### Change in volume per atom and distance to the site's neighbours of point defects in crystals that contain tungsten

This memo covers 16 point defects in crystals that contain tungsten. Their change in volume per atom and distance to the site's neighbours come from MACE-MPA-0 calculations run in MACE 0.3.16 and are given in the table that follows.

| crystal | crystal structure | defect | change in volume (%) | mean distance to neighbours (Å) |
|---|---|---|---|---|
| WMoSi4 | P4/mmm | Mn-doped, cell of 24 atoms | -1.23 | 2.578 |
| HfW2 | cubic Laves | Re-doped, cell of 24 atoms | -0.47 | 2.689 |
| W5Mo3 | C2/m | 16.7% Re | -0.18 | 2.740 |
| W | bcc | Pt-doped, cell of 32 atoms | 0.19 | 2.791 |
| ZrHfW4 | F-43m | Nb-doped, cell of 24 atoms | 0.40 | 2.731 |
| WMoO6 | P4mm | Ta-doped, cell of 32 atoms | 0.46 | 1.956 |
| W2Mo | I4/mmm | Ta-doped, cell of 27 atoms | 0.53 | 2.766 |
| WMoC2 | Pmm2 | 6.25% B | 0.60 | 2.217 |
| WO3 | P4/nmm | 12.5% Ta | 0.65 | 1.956 |
| W4Mo3N7 | P-6m2 | 16.7% Nb | 0.78 | 2.249 |
| TiRu5W4 | P4/mmm | 12.5% Ta | 0.80 | 2.809 |
| WMoSi2Ge2 | Amm2 | 16.7% Hf | 1.10 | 2.735 |
| W3MoO12 | P4 | Ta-doped, cell of 32 atoms | 1.45 | 1.941 |
| WMoN2 | P3m1 | In-doped, cell of 36 atoms | 1.53 | 2.328 |
| HfWN2 | P-6m2 | Pb-doped, cell of 36 atoms | 1.85 | 2.470 |
| Al4NiCuW2 | P4/mmm | 25% Nb | 2.08 | 2.762 |

The distance to the site's neighbours spans a range from 1.941 Å for Ta-doped W3MoO12 up to 2.809 Å for TiRu5W4 with 12.5% Ta. In this table, change in volume per atom and distance to the site's neighbours show no clear relation to each other. Splitting the table by whether the crystals contain oxygen gives a mean distance to the site's neighbours of 1.951 Å for those 3 crystals and 2.605 Å for the rest.